### Aluminium vacancies: maximum gap near the Fermi level and defect formation energy

The table listed the maximum gap near the Fermi level and defect formation energy of 8 aluminium vacancies, calculated with PBEsol in Quantum ESPRESSO 7.5.

\begin{tabular}{lrrrr}
\hline
crystal & crystal structure & defect & max. gap near the Fermi level (eV) & defect formation energy (eV) \\
\hline
Mg3Al2O6 & R3m & Al vacancy (6-fold site), cell of 43 atoms & 3.18 & 10.81 \\
Na3AlP2 & Ibam & Al vacancy, cell of 23 atoms & 0.97 & 4.35 \\
AlGaCu2O4 & P-3m1 & Al vacancy, cell of 31 atoms & 1.00 & 9.45 \\
GaAlP2 & P3m1 & Al vacancy (site 2 of 3), cell of 35 atoms & 0.99 & 4.92 \\
Al2S3 & R-3c & Al vacancy, cell of 39 atoms & 2.28 & 3.28 \\
SrAl4O7 & C2/c & Al vacancy (site 2 of 2), cell of 23 atoms & 3.50 & 13.03 \\
Sc2AlN3 & P-3m1 & Al vacancy, cell of 23 atoms & 0.69 & 8.16 \\
BaLaAlO4 & I4mm & Al vacancy, cell of 34 atoms & 2.76 & 10.82 \\
\hline
\end{tabular}

The table showed a tendency for crystals of higher defect formation energy to have a larger maximum gap near the Fermi level. The tendency did not hold for the Al vacancy in Sc2AlN3 and the Al vacancy in Al2S3. With a higher defect formation energy (8.16 eV against 3.28 eV), the Al vacancy in Sc2AlN3 nevertheless had the smaller maximum gap near the Fermi level of the two (0.69 eV against 2.28 eV). The largest maximum gap near the Fermi level was calculated for the Al vacancy in SrAl4O7, at 3.50 eV, and the smallest maximum gap near the Fermi level for the Al vacancy in Sc2AlN3, at 0.69 eV. Taken separately, the 4 crystals that contain oxygen averaged 2.61 eV in maximum gap near the Fermi level, while the others averaged 1.23 eV. Defect energies were calculated for neutral defects, with atoms exchanged with the pure elements.